### Results for crystals that contain silicon: band gap and effective hole mass

Collected below are the band gap and effective hole mass of 10 crystals that contain silicon, obtained from MS2 calculations carried out with GPAW. Geometries were taken from an earlier relaxation with r2SCAN. The column for mean atomic mass stands apart from the others, being derived from the formula rather than calculated.

| crystal | structure | band gap (eV) | mean atomic mass (u) | hole mass (mₑ) |
|---|---|---|---|---|
| SiCO4 | P321 | 6.460 | 17 | 1.611 |
| Si2GeCO8 | C2 | 5.262 | 22 | 2.542 |
| TiSiC2 | P3m1 | 1.227 | 25 | 0.418 |
| TiSi2GeO8 | Imm2 | 2.291 | 25 | 1.460 |
| ZrSi2GeO8 | Imm2 | 3.149 | 29 | 1.635 |
| Si2GeSnO8 | Imm2 | 3.146 | 31 | 1.362 |
| SiGe2SnO8 | C2/m | 2.076 | 35 | 1.404 |
| SnSiO4 | P321 | 2.707 | 35 | 1.538 |
| HfSiO4 | P-4m2 | 2.834 | 45 | 3.494 |
| SiGe | C2/c | 0.896 | 50 | 0.192 |

The table shows a general tendency for the effective hole mass to rise with the band gap, even if individual crystals depart from it. Counter to this trend, the band gap of SiCO4 (6.460 eV) is larger than that of HfSiO4 (2.834 eV), and yet the effective hole mass of SiCO4 (1.611 mₑ) is smaller than that of HfSiO4 (3.494 mₑ). The effective hole mass ranges from 0.192 mₑ for SiGe to 3.494 mₑ for HfSiO4.